Crystals that contain cadmium: minimum direct gap, volume per atom, effective hole mass and effective electron mass

For 12 crystals that contain cadmium, I calculated the minimum direct gap, volume per atom, effective hole mass and effective electron mass with r2SCAN in the unnamed plane-wave code. The results are in the table below.

| crystal | minimum direct gap (eV) | volume per atom (Å³) | hole mass (mₑ) | electron mass (mₑ) |
|---|---|---|---|---|
| GaCdSbSe (R3m) | 0.6 | 28.84 | 0.100 | 0.05 |
| ZnCd3Hg2Te6 (P3m1) | 0.5 | 34.23 | 0.129 | 0.05 |
| Cd4HgTe4Se (Imm2) | 0.6 | 34.00 | 0.195 | 0.06 |
| Cd2Si2AsP3 (C2) | 1.5 | 21.88 | 0.259 | 0.34 |
| Cd5TeSe3S (Imm2) | 0.9 | 29.31 | 0.267 | 0.10 |
| Al4CdAs4Se (R3m) | 2.1 | 23.85 | 0.305 | 0.34 |
| Mg2Cd2TeS3 (R3m) | 0.8 | 26.24 | 0.348 | 0.19 |
| Zn5Cd2Se7 (R3m) | 1.3 | 24.40 | 0.399 | 0.12 |
| Cd4PbS5 (C2/m) | 2.0 | 21.44 | 0.496 | 0.31 |
| HfCdN2 (I4_1/amd) | 2.1 | 12.72 | 0.596 | 0.23 |
| CdSi2SnO7 (C2) | 3.8 | 11.92 | 1.752 | 0.38 |
| K4CdP2 (R-3m) | 1.3 | 36.09 | 2.376 | 0.29 |

The volume per atom ranges from 11.92 Å³ for CdSi2SnO7 to 36.09 Å³ for K4CdP2. Crystals with a larger volume per atom tend, on the whole, to have a smaller minimum direct gap. For K4CdP2 and GaCdSbSe the tendency is reversed. The volume per atom is 36.09 Å³ for K4CdP2 and 28.84 Å³ for GaCdSbSe, while the minimum direct gap is 1.3 eV and 0.6 eV, so that the minimum direct gap of K4CdP2 is larger despite its larger volume per atom. Averaged over the 4 crystals that contain tellurium, the volume per atom is 30.95 Å³. For the remaining crystals it is 22.64 Å³.